## Crystals that contain zirconium compared by band gaps

This table covers 6 crystals that contain zirconium. Its columns hold the band gaps, which we obtain from LDA (VWN) calculations in FLEUR. The calculations start from crystal structures that HSE06+D3 has already relaxed. The column of mean atomic mass needs no calculation. We read it off the formula.

| crystal | band gap (eV) | mean atomic mass (u) |
|---|---|---|
| Zr2SeS3 (P-3m1) | 0.56 | 59.60 |
| ZrS2 (CdI2 type) | 0.86 | 51.78 |
| Zr2Se3S (P-3m1) | 0.31 | 75.24 |
| ZrSeS (P2/m) | 0.33 | 67.42 |
| ZrSe2 (CdI2 type) | 0.25 | 83.06 |
| ZrS3 (P2_1/m) | 0.94 | 46.85 |

The crystal first by mean atomic mass is last by band gap, and so on down the whole table. The band gap ranges from 0.25 eV for ZrSe2 to 0.94 eV for ZrS3.